# Mean nearest-neighbour distance and basal-plane lattice thermal conductivity at 300 K of crystals of three elements

Calculated values, PET-MAD-S 1.6 in UPET: mean nearest-neighbour distance and basal-plane lattice thermal conductivity at 300 K for 18 crystals of three elements, one row per crystal.

```
crystal   structure  mean nearest-neighbour distance (Å)  basal-plane lattice thermal conductivity at 300 K (W/(m K))
BaMoO4       I4_1/a                                1.935                                                          2.7
Li8SnO6         R-3                                1.919                                                          4.5
ZnCd2Se3       P3m1                                2.552                                                          5.2
ScGaN2         R-3m                                2.163                                                          5.5
PbSb2O6       P-31m                                2.067                                                          6.4
LaOF           R-3m                                2.465                                                          8.0
PbAs2O6       P-31m                                1.921                                                          9.7
Hf2N2O       I4/mmm                                2.025                                                         21.9
ZnCdO2        P-4m2                                2.032                                                         23.4
AlBN2           R3m                                1.642                                                         28.3
Al3GaSb4        R3m                                2.670                                                         36.5
Ga4AsP3       P-4m2                                2.376                                                         43.4
MgZnO2        P-4m2                                1.970                                                         45.6
AlGa2P3        P3m1                                2.361                                                         54.6
GaAlP2          R3m                                2.365                                                         56.9
AlSiP           R3m                                2.338                                                         95.0
ScGa5N6        P3m1                                1.960                                                         99.5
ScAl3N4        P3m1                                1.911                                                        113.0
```

The basal-plane lattice thermal conductivity at 300 K runs from 2.7 W/(m K) for BaMoO4 up to 113.0 W/(m K) for ScAl3N4. There is no clear trend linking the mean nearest-neighbour distance to the basal-plane lattice thermal conductivity at 300 K across these rows. Ga4AsP3 and AlSiP have nearly the same mean nearest-neighbour distance (2.376 Å and 2.338 Å), but clearly different basal-plane lattice thermal conductivities at 300 K (43.4 W/(m K) and 95.0 W/(m K)).